## Distance to the site's neighbours, change in volume per atom and substitution energy for a set of point defects in crystals that contain cadmium

The table below lists the distance to the site's neighbours, change in volume per atom and substitution energy of 10 point defects in crystals that contain cadmium. All values were calculated with SevenNet-0 in SevenNet.

```
crystal,crystal structure,defect,mean distance to neighbours (Å),change in volume (%),substitution energy (eV)
BaCd11,I4_1/amd,"Hg-doped, cell of 24 atoms",3.30,0.4,0.0
ZnCdSe2,P3m1,"I-doped, cell of 36 atoms",2.91,1.4,0.3
Al2CdTe4,I-4,"In-doped, cell of 35 atoms",2.89,0.4,0.4
Cd4HgS5,R3m,"Cl-doped, cell of 30 atoms",2.87,1.5,-0.8
Zn3CdHg4Te8,R3m,"Ga-doped, cell of 48 atoms",2.71,-0.6,-0.4
CdSiP2,I-42d,"Mn-doped, cell of 40 atoms",2.44,-0.8,0.2
Mg2ZnCdS4,I-42m,"Mn-doped, +1.2% biaxial strain in the (001) plane, cell of 32 atoms",2.43,0.3,0.4
MgCd4O5,C2/m,"Au-doped, cell of 30 atoms",2.37,0.9,2.7
ZnCdO2,P3m1,"P-doped, cell of 32 atoms",2.31,3.4,3.4
Mg2Zn3CdO6,P3m1,"H-doped, cell of 36 atoms",2.08,0.7,4.5
```

Where the substitution energy is higher, the distance to the site's neighbours is mostly smaller. The tendency does not hold for I-doped ZnCdSe2 and Ga-doped Zn3CdHg4Te8. Of the two, I-doped ZnCdSe2 has the higher substitution energy, at 0.3 eV compared with −0.4 eV. Its distance to the site's neighbours, however, is larger: 2.91 Å compared with 2.71 Å. Among the 3 entries that contain oxygen, the mean distance to the site's neighbours is 2.25 Å. Among the other entries, it is 2.79 Å. The defects are neutral. Their energies refer to atoms exchanged with the pure elements.